For 21 crystals with the rock-salt structure, the elastic constant C44, Debye temperature, longitudinal speed of sound and lattice parameter a were calculated with PBEsol, using GPAW. The results are collected in the following table.

| crystal | C44 (GPa) | elastic Debye temperature (K) | longitudinal speed of sound (km/s) | a (Å) |
|---|---|---|---|---|
| KI | 4 | 131.3 | 2.53 | 6.99 |
| CsCl | 4 | 135.7 | 2.66 | 6.90 |
| AgI | 11 | 155.1 | 3.01 | 6.00 |
| NaBr | 9 | 215.3 | 3.40 | 5.93 |
| GaTe | 16 | 214.6 | 3.64 | 5.80 |
| HfGe | 23 | 270.0 | 4.25 | 5.38 |
| MgTe | 31 | 291.2 | 4.40 | 5.90 |
| KH | 10 | 321.9 | 4.46 | 5.57 |
| BaO | 36 | 308.3 | 4.64 | 5.52 |
| KF | 14 | 331.9 | 4.74 | 5.30 |
| CaSe | 27 | 334.8 | 5.03 | 5.88 |
| YAs | 39 | 353.3 | 5.21 | 5.75 |
| NbGe | 23 | 347.9 | 5.45 | 5.20 |
| GeS | 36 | 424.1 | 5.63 | 5.33 |
| LaN | 70 | 397.2 | 5.64 | 5.25 |
| InN | 125 | 501.1 | 6.14 | 4.64 |
| YP | 46 | 436.1 | 6.21 | 5.60 |
| CaS | 34 | 462.8 | 6.64 | 5.64 |
| GeC | 136 | 634.8 | 7.11 | 4.35 |
| ScC | 57 | 654.6 | 8.43 | 4.63 |
| AlN | 307 | 1206.0 | 11.80 | 4.05 |

Where the Debye temperature was higher, the lattice parameter a was mostly smaller. This did not hold for CaS and KF. The Debye temperature of CaS was higher (462.8 K against 331.9 K), while its lattice parameter a was larger (5.64 Å against 5.30 Å).

The mean lattice parameter a was 4.65 Å for the 3 crystals that contain nitrogen and 5.65 Å for the others. The lattice parameter a ranged from 4.05 Å for AlN to 6.99 Å for KI.